Mean nearest-neighbour distance and surface energy for a set of films that contain zinc

The following 9 films that contain zinc were calculated with MACE-MPA-0, using MACE 0.3.16. For each crystal the table shows the mean nearest-neighbour distance and surface energy.

| crystal | crystal structure | film | mean nearest-neighbour distance (Å) | surface energy (J/m²) |
|---|---|---|---|---|
| ScZnAlO4(11-20) | R3m | 8.0 Å | 1.908 | 1.118 |
| HfZn2SnO6(010) | P2_1/c | 10.7 Å | 2.002 | 1.015 |
| ZnCdHgS3(11-20) | P3m1 | 8.0 Å | 2.430 | 0.229 |
| MnZn4Se5(11-20) | R3m | 8.2 Å | 2.442 | 0.343 |
| Zn2CdHg3Se3S3(10-10) | P31m | 18.5 Å | 2.468 | 0.180 |
| ZnCu(110) | CsCl type | 10.3 Å | 2.553 | 1.036 |
| Ti2Zn(110) | I4/mmm | 6.4 Å | 2.748 | 1.586 |
| Zn2Al7(10-10) | P-31m | 4.2 Å | 2.829 | 0.844 |
| Na2Zn(101) | I4/mcm | 4.5 Å | 2.953 | 0.263 |

Knowing the surface energy of a crystal in this table tells you little about its mean nearest-neighbour distance.